The table below lists the elastic constant C12, Debye temperature and mean nearest-neighbour distance of 15 crystals that contain tungsten, as calculated with PET-MAD-S 1.6 in UPET 0.3.1.

| crystal | C12 (GPa) | elastic Debye temperature (K) | mean nearest-neighbour distance (Å) |
|---|---|---|---|
| TaWGe (P3m1) | 105.4 | 291 | 2.6427 |
| TiIr2W (P4/mmm) | 138.7 | 315 | 2.7307 |
| AlWC2 (P3m1) | 159.8 | 348 | 1.9768 |
| NbWMo2 (Heusler) | 113.5 | 371 | 2.7653 |
| Ru3WN4 (P-3m1) | 233.6 | 372 | 2.0873 |
| Al5RhW2 (P4/mmm) | 154.3 | 415 | 2.6942 |
| Al5RuW2 (P4/mmm) | 149.6 | 415 | 2.6802 |
| Nb2W2CN (P4mm) | 201.1 | 469 | 2.1482 |
| Ta3WC4 (Pm-3m) | 101.3 | 482 | 2.2160 |
| TaWMoN3 (R3) | 185.7 | 495 | 2.1890 |
| WMoSiB (P3m1) | 134.2 | 518 | 2.3275 |
| WMoSiC (P3m1) | 135.1 | 521 | 2.2896 |
| Ta2WCN2 (P3m1) | 155.9 | 551 | 2.1970 |
| Zr3WMo2N6 (P3m1) | 153.5 | 592 | 2.2318 |
| TiW2CN2 (P-6m2) | 158.0 | 604 | 2.1612 |

A general tendency may be observed here: the larger the mean nearest-neighbour distance, the lower, as a rule, the elastic constant C12. Consider, as a counterexample, Al5RhW2 and Ta3WC4. The mean nearest-neighbour distance is 2.6942 Å for Al5RhW2 and 2.2160 Å for Ta3WC4, whereas the elastic constant C12 is 154.3 GPa and 101.3 GPa, so the elastic constant C12 of Al5RhW2 is higher despite its larger mean nearest-neighbour distance. The mean nearest-neighbour distance ranges from 1.9768 Å for AlWC2 to 2.7653 Å for NbWMo2.